## Point defects in crystals that contain copper: defect formation energy and outward shift of the neighbours

For a first look at point defects in crystals that contain copper, the table shows the defect formation energy and outward shift of the neighbours of 12 of them, as calculated with PET-OMAD-S in UPET.

```
crystal,crystal structure,defect,defect formation energy (eV),mean outward shift of neighbours (Å)
Al9CuAgIr,P4mm,"Ir-on-Al antisite (next to 4 Ag and 8 Al), cell of 24 atoms",-1.8,-0.060
Al2CuPt,P4/mmm,"Pt-on-Cu antisite, cell of 32 atoms",-1.4,0.023
Cu6SnO8,Fm-3m,"Sn-on-Cu antisite, cell of 30 atoms",-0.8,0.048
Be4AlCu,Imm2,"Be-on-Al antisite, −4.5% biaxial strain in the (110) plane, cell of 36 atoms",-0.1,-0.039
Cu2Ag10Sn3Sb,Pm,"Ag vacancy (site 7 of 10), cell of 31 atoms",0.3,-0.044
CuRh2N2Cl2,R3m,"Rh-on-Cu antisite (3-fold site), cell of 28 atoms",0.3,0.017
SrCu2Ge2,I4/mmm,"Cu vacancy, cell of 24 atoms",0.8,-0.040
Al3CuAg2,P3m1,"Cu vacancy, cell of 23 atoms",0.9,-0.044
Al3Cu2,C2/m,"Al-on-Cu antisite, cell of 35 atoms",0.9,0.038
ZnCu7,P2/m,"Cu vacancy (site 4 of 5), cell of 31 atoms",1.1,-0.024
Al2CuIr,Pmmm,"Ir vacancy, −3% biaxial strain in the (100) plane, cell of 31 atoms",1.3,-0.055
CuP2,P2_1/c,"Cu-on-P antisite (5-fold site), cell of 24 atoms",1.6,0.104
```

If you compare the outward shift of the neighbours with the defect formation energy, no clear pattern shows up in this table.

A quick note on the defects: they are neutral, and the energies refer to atoms exchanged with the pure elements.